## Calculated Fermi velocity, formation energy and volume per atom of crystals that contain tin

The data cover 11 crystals that contain tin. Their Fermi velocity, formation energy and volume per atom were computed in VASP at the PBE level. The mean atomic mass follows directly from the formula of each crystal.

| crystal | structure | mean atomic mass (u) | mean Fermi velocity (×10⁵ m/s) | formation energy (eV/atom) | volume per atom (Å³) |
|---|---|---|---|---|---|
| BaSn | Cmcm | 128.0 | 3.420 | −0.70 | 40.551 |
| LiNi2Sn | Heusler | 60.8 | 5.266 | −0.28 | 13.564 |
| InNiPdSn | P3m1 | 99.7 | 5.577 | −0.02 | 20.771 |
| In2CuSn | P4/mmm | 103.0 | 7.990 | 0.09 | 22.604 |
| CuPtSn2 | P-3m1 | 124.0 | 8.850 | −0.32 | 20.190 |
| LiAgSn2 | P-3m1 | 88.1 | 9.337 | −0.10 | 23.368 |
| GeSn | P2/c | 95.7 | 10.466 | 0.16 | 23.898 |
| AuSn | NiAs type | 157.8 | 11.309 | −0.19 | 23.871 |
| Cu2AgSn | Heusler | 88.4 | 11.825 | 0.06 | 16.253 |
| SiSn | rock salt | 73.4 | 12.642 | 0.34 | 22.555 |
| AlSn | R-3m | 72.8 | 13.674 | 0.20 | 23.054 |

- The largest value of the Fermi velocity is 13.674 ×10⁵ m/s, for AlSn. The smallest is 3.420 ×10⁵ m/s, for BaSn.
- In most cases, the crystal with the higher formation energy also has the higher Fermi velocity. Some pairs break this pattern.
- Against the trend, the Fermi velocity of In2CuSn is lower than that of AuSn, at 7.990 ×10⁵ m/s against 11.309 ×10⁵ m/s. This holds although the formation energy of In2CuSn is higher, at 0.09 eV/atom against −0.19 eV/atom.